**Maximum atomic spin moment and gap between filled and empty levels for point defects in crystals that contain germanium**

This table collects calculated maximum atomic spin moment and gap between filled and empty levels for 7 point defects in crystals that contain germanium, obtained with RPBE as implemented in VASP. Before these calculations, all structures had been relaxed with PBEsol.

| crystal | crystal structure | defect | max. spin moment of an atom (μB) | gap between filled and empty levels (eV) |
|---|---|---|---|---|
| Si2GeN4 | P2_1/m | V-doped, cell of 28 atoms | 0.908 | 0.350 |
| TiGeO4 | Cmmm | Ge vacancy, cell of 23 atoms | 0.830 | 0.205 |
| GeO2 | P4_12_12 | N-doped, cell of 24 atoms | 0.587 | 1.313 |
| Ge3N4 | I-43d | Ge vacancy, cell of 27 atoms | 0.485 | 0.144 |
| SiGe | Pmma | Ta-doped, cell of 32 atoms | 0.518 | 0.000 |
| GePbB2O6 | R-3 | Zn-doped, cell of 40 atoms | 0.135 | 0.000 |
| GeSnO4 | Cmmm | Ge vacancy, cell of 23 atoms | 0.477 | 0.000 |

- At 0.908 μB, the maximum atomic spin moment of V-doped Si2GeN4 is the largest in the table, while Zn-doped GePbB2O6 has the smallest, 0.135 μB.
- There is a tendency for the maximum atomic spin moment to be larger where the gap between filled and empty levels is larger.
- One case against the tendency: N-doped GeO2, with a larger gap between filled and empty levels than V-doped Si2GeN4 (1.313 eV against 0.350 eV), has a maximum atomic spin moment of 0.587 μB, which is smaller than the 0.908 μB of V-doped Si2GeN4.